### Crystals of the Cu3Au type, calculated maximum atomic spin moment and lattice parameter a

Calculations with r2SCAN in the unnamed code were carried out for 9 crystals of the Cu3Au type. The table lists the resulting maximum atomic spin moment and lattice parameter a. The mean atomic mass listed was obtained from the formula of each crystal.

```
crystal  max. spin moment of an atom (μB)  a (Å)  mean atomic mass (u)
CoCu3                               1.791  3.590                 62.39
FePd3                               3.568  3.861                 93.78
CoAg3                               2.027  4.014                 95.64
CoAu3                               2.063  4.030                162.46
VAu3                                2.863  4.090                160.46
EuSi3                               6.552  4.167                 59.05
NdGa3                               3.102  4.329                 88.35
EuSn3                               6.783  4.756                127.02
Nd3Tl                               3.649  4.975                159.28
```

EuSn3 came out with the largest maximum atomic spin moment, 6.783 μB. At the other end, CoCu3 gave 1.791 μB. A larger lattice parameter a mostly went together with a larger maximum atomic spin moment. CoAu3 and FePd3 went against this trend. CoAu3 had the larger lattice parameter a of the two (4.030 Å against 3.861 Å), yet its maximum atomic spin moment was smaller: 2.063 μB against 3.568 μB. Of the entries, 3 contain cobalt. Their mean maximum atomic spin moment was 1.960 μB, against 4.420 μB for the others.